# Crystals that contain palladium: maximum atomic spin moments

The table lists the maximum atomic spin moments of 16 crystals that contain palladium, calculated with r2SCAN in VASP. Before these calculations, the structures were relaxed with a different method, PBEsol. The mean atomic mass in the table is not a calculated result but follows directly from the formula.

| crystal | structure | max. spin moment of an atom (μB) | mean atomic mass (u) |
|---|---|---|---|
| Co5PdSiGe2 | Amm2 | 1.35 | 63.8 |
| FePd | CsCl type | 3.27 | 81.1 |
| NiPd | R-3m | 0.96 | 82.6 |
| EuPd2Sn2 | P4/nmm | 6.47 | 120.4 |
| CrCo2Pd3O6 | C2/m | 2.77 | 48.8 |
| MnFePd2 | Pmmm | 3.96 | 80.9 |
| FeNi2Pd | R3m | 2.99 | 69.9 |
| FeNiPd2 | P4/mmm | 3.40 | 81.8 |
| LaFePdGe2 | F222 | 2.78 | 89.3 |
| CoPdTeO | R3m | 2.36 | 77.2 |
| FeCo2Pd | P2_1/m | 2.95 | 70.0 |
| MnCoCu3Pd3 | P-4m2 | 4.12 | 78.0 |
| CoNi2Pd2 | R3m | 2.02 | 77.8 |
| MnFe2Ni6Pd3 | Pmm2 | 3.89 | 69.8 |
| Fe2Pd | I4/mmm | 3.00 | 72.7 |
| MnCoPd | I4mm | 3.46 | 73.4 |

For these crystals, knowing the maximum atomic spin moment says little about the mean atomic mass. The largest maximum atomic spin moment belongs to EuPd2Sn2, at 6.47 μB, while NiPd has the smallest, at 0.96 μB. A similar maximum atomic spin moment does not mean a similar mean atomic mass here: CrCo2Pd3O6 and LaFePdGe2 have 2.77 μB and 2.78 μB, but 48.8 u and 89.3 u.